## Table of band gaps for crystals of space group R-3 that contain oxygen

This entry records band gaps of 11 crystals of space group R-3 that contain oxygen. The values were calculated with PBEsol, using VASP 6.6.1. The mean atomic mass was derived from the formula alone.

```
crystal    band gap (eV)  mean atomic mass (u)
CaTiO3             3.680                    27
VPbB2O6            0.000                    38
NbBiH2O6           1.000                    40
GePbB2O6           3.687                    40
VInO3              2.183                    43
La2MnFeO6          0.000                    48
La2MgMnO6          1.676                    45
VGaO3              0.000                    34
VTlO3              1.301                    61
MgMnC2O6           2.188                    20
TaHO3              2.723                    46
```

The data gave no sign of a clear link between mean atomic mass and band gap. Of the crystals listed, 4 contain vanadium. Their mean band gap was 0.871 eV, that of the others 2.136 eV. Going down the group in VGaO3 0.000 eV, VInO3 2.183 eV, VTlO3 1.301 eV, the band gap followed no single direction.